The table lists density, volume per atom and formation energy for 12 crystals that contain niobium, calculated with PBEsol in VASP 6.6.1. Mean atomic masses come directly from the formulas, not from the calculations.

| crystal | structure | density (g/cm³) | mean atomic mass (u) | volume per atom (Å³) | formation energy (eV/atom) |
|---|---|---|---|---|---|
| LiNbO2 | P3m1 | 5.579 | 33 | 9.810 | −2.26 |
| HfNb4VN6 | P3m1 | 9.206 | 57 | 10.298 | −1.32 |
| ZrNb4AlN6 | P3m1 | 7.633 | 48 | 10.404 | −1.32 |
| Zr3NbN4 | Pm-3m | 7.652 | 53 | 11.464 | −1.77 |
| TiNbNi4 | F-43m | 8.456 | 63 | 12.291 | −0.28 |
| Zr2TiNbN2 | Amm2 | 6.855 | 59 | 14.181 | −1.32 |
| NbIrSi | Pnma | 11.848 | 104 | 14.632 | −0.92 |
| Ti2Ta2NbRu5 | P4/mmm | 11.689 | 106 | 15.000 | −0.47 |
| TiNbRh4 | F-43m | 10.152 | 92 | 15.058 | −0.26 |
| TiTaNb2Rh4 | Amm2 | 11.288 | 103 | 15.194 | −0.55 |
| NbMo3 | P-1 | 10.007 | 95 | 15.796 | −0.08 |
| MgNb6In | Pm-3 | 8.037 | 87 | 17.989 | 0.14 |

Where the formation energy is higher, the volume per atom is usually larger too. This does not hold for HfNb4VN6 and Zr3NbN4. Although HfNb4VN6 has the higher formation energy (−1.32 eV/atom against −1.77 eV/atom), its volume per atom of 10.298 Å³ is smaller than the 11.464 Å³ of Zr3NbN4.

Likewise, TiNbNi4 has a higher formation energy than NbIrSi (−0.28 eV/atom versus −0.92 eV/atom) but a smaller volume per atom (12.291 Å³ versus 14.632 Å³). Crystals that contain nitrogen (4 in all) average 11.587 Å³ in volume per atom, against 14.471 Å³ for the remaining ones.